## Calculated effective hole mass and minimum direct gap of crystals of space group Pmn2_1

The table lists the effective hole mass and minimum direct gap of 7 crystals of space group Pmn2_1, calculated with r2SCAN in VASP. Structures come from an earlier relaxation with PBE.

```
crystal,hole mass (mₑ),minimum direct gap (eV)
Li3BiO4,1.2,1.759
In2SeS,0.6,1.845
HfTiO4,2.0,2.508
Li3SbO4,1.3,3.278
Sc2HfPbO6,1.8,3.574
Li3AsO4,3.0,4.944
Li3PO4,3.3,6.734
```

The effective hole mass mostly follows the minimum direct gap. A crystal whose minimum direct gap is larger usually also has a larger effective hole mass. In2SeS goes against this tendency. Its minimum direct gap is larger than that of Li3BiO4 (1.845 eV against 1.759 eV), yet its effective hole mass is smaller (0.6 mₑ against 1.2 mₑ). The largest minimum direct gap in the table belongs to Li3PO4 (6.734 eV), the smallest to Li3BiO4 (1.759 eV).